The density and mean nearest-neighbour distance of crystals that contain hafnium

For 13 crystals that contain hafnium, the table gives the density and mean nearest-neighbour distance as calculated with PBE in VASP. Only the mean atomic mass is taken directly from the formula. Volumes from PBE are usually slightly larger than measured ones, which makes the densities slightly too low.

| crystal | density (g/cm³) | mean nearest-neighbour distance (Å) | mean atomic mass (u) |
|---|---|---|---|
| MgHfAl2O6 (Pmma) | 6.04 | 1.926 | 35 |
| HfGe5N8 (F-43m) | 7.13 | 1.988 | 47 |
| ZrHfTa2O8 (C222) | 7.64 | 2.054 | 63 |
| ZrHfNb2O8 (Cm) | 5.82 | 2.054 | 49 |
| ZrHf2SnO8 (Pmm2) | 8.35 | 2.059 | 58 |
| Hf5SnN8 (F-43m) | 9.97 | 2.126 | 80 |
| HfNb2Pb3O9 (P4/mmm) | 9.03 | 2.214 | 75 |
| Zr3HfN4 (C2/m) | 8.77 | 2.267 | 64 |
| HfVSi4 (Amm2) | 6.40 | 2.519 | 57 |
| HfGeSn2As4 (Cm) | 5.45 | 2.537 | 99 |
| HfVGe (I4/mmm) | 10.04 | 2.656 | 101 |
| ZrHfVRe3 (P6_3mc) | 14.19 | 2.755 | 147 |
| Hf2NiRu (Heusler) | 12.89 | 2.786 | 129 |

A higher mean atomic mass mostly goes with a higher density. A counterexample is HfGeSn2As4, whose mean atomic mass of 99 u is higher than the 58 u of ZrHf2SnO8, while its density, 5.45 g/cm³, is lower than the 8.35 g/cm³ found for ZrHf2SnO8. HfGeSn2As4 owes its lower density relative to ZrHf2SnO8 to the room its atoms take up: 30.04 Å³ per atom, compared with 11.52 Å³. Since density is mass per atom over volume per atom, this outweighs the heavier atoms. Of the crystals listed, ZrHfVRe3 has the highest density, at 14.19 g/cm³, and HfGeSn2As4 the lowest density, at 5.45 g/cm³.